Below are 15 crystals that contain oxygen with their minimum direct gaps. The values come from r2SCAN calculations in VASP 6.6.1. The geometries used here come from relaxations with PBEsol. The mean atomic mass is fixed by the formula and is not an output of the calculations.

```
crystal     structure  minimum direct gap (eV)  mean atomic mass (u)
BaZrHfPbO6       Pmmm                    4.219                  71.0
SiGeO4           P2_1                    4.873                  27.5
Ca2ScNbO6      P4/mmm                    1.767                  31.4
NbAlO4          P-4m2                    2.604                  30.6
TaNO           P2_1/c                    2.529                  70.3
TeO2         P4_12_12                    3.372                  53.2
Hf2SnPb3O9     P4/mmm                    3.007                  82.8
BaSc2SnO6         R32                    1.740                  44.2
Cs3TaO8         I-42m                    4.053                  59.0
SrZrO3           P4mm                    4.270                  45.4
BaSrHfTiO6      F-43m                    2.919                  54.7
AlGaO3            R-3                    4.999                  28.9
Si3CO8           P3m1                    5.698                  18.7
Zn2AlInO5    P6_3/mmc                    2.183                  39.2
La2YScO6       P4/mmm                    2.320                  50.8
```

The minimum direct gap does not follow the mean atomic mass in any evident way in these data. The mean minimum direct gap is 1.942 eV over the 3 crystals that contain scandium and 3.727 eV over the remainder. Compare BaZrHfPbO6 and TaNO: the mean atomic mass is 71.0 u and 70.3 u, practically the same, but the minimum direct gap is 4.219 eV and 2.529 eV.